Table of formation energy and Young's modulus for crystals of space group Imma that contain oxygen

The table lists the formation energy and Young's modulus of 9 crystals of space group Imma that contain oxygen. All values were calculated with PBEsol in VASP.

```
crystal   formation energy (eV/atom)  Young's modulus (GPa)
Sr3SiO                       -1.3870                     60
SnSO                         -0.9788                     94
BaPbO3                       -1.7952                    108
SrPbO3                       -1.8184                    120
MgGaInO4                     -2.0809                    176
MgScGaO4                     -2.7802                    187
ScAlO3                       -3.3205                    236
AlInO3                       -2.3344                    268
MgAl2O4                      -3.0475                    299
```

At the two ends of the range of formation energy stood SnSO with -0.9788 eV/atom and ScAlO3 with -3.3205 eV/atom. Where the formation energy was higher, the Young's modulus was mostly lower. Not every pair followed it. SnSO had a higher formation energy than Sr3SiO (-0.9788 eV/atom against -1.3870 eV/atom), but a Young's modulus of 94 GPa, which was higher than the 60 GPa of Sr3SiO.